## Computed maximum gap near the Fermi level and maximum atomic spin moment for selected point defects in crystals that contain zinc

We calculated the maximum gap near the Fermi level and maximum atomic spin moment for 11 point defects in crystals that contain zinc with PBEsol in GPAW 26.7.0. The results are given in the table. The calculations started from structures that had been relaxed with PBE.

| crystal | crystal structure | defect | max. gap near the Fermi level (eV) | max. spin moment of an atom (μB) |
|---|---|---|---|---|
| ZnCdTe2 | P3m1 | Mn-doped, cell of 36 atoms | 0.53 | 4.1 |
| MgZnW2O8 | P2 | Cl-doped, cell of 24 atoms | 2.49 | 0.6 |
| MgZn7O8 | Pm | 7.14% Cu | 0.27 | 0.5 |
| TiZnCl2O2 | – | S-doped, sheet, cell of 24 atoms | 1.40 | 0.4 |
| MgZn2O3 | P3m1 | Zn vacancy (site 2 of 2), +0.75% biaxial strain in the (0001) plane, cell of 23 atoms | 1.33 | 0.3 |
| MgZnO2 | P3m1 | 16.7% N, +0.8% biaxial strain in the (0001) plane | 1.17 | 0.2 |
| MgZnSi2N4 | P2_1 | 12.5% C | 2.46 | 0.2 |
| InGaZnO4 | R3m | N-doped, cell of 28 atoms | 0.48 | 0.2 |
| ZnAl2Se4 | I-4 | Ge-doped, cell of 35 atoms | 1.18 | 0.1 |
| ZnGa2S4 | I-4 | Pb-doped, cell of 35 atoms | 1.03 | 0.1 |
| Zn6SeS5 | P3m1 | Zn vacancy (site 4 of 6), cell of 35 atoms | 1.54 | 0.0 |

Comparing the columns for maximum gap near the Fermi level and maximum atomic spin moment revealed no clear tendency in either direction. Reading down the column, we found the largest maximum gap near the Fermi level for Cl-doped MgZnW2O8 (2.49 eV) and the smallest maximum gap near the Fermi level for MgZn7O8 with 7.14% Cu (0.27 eV).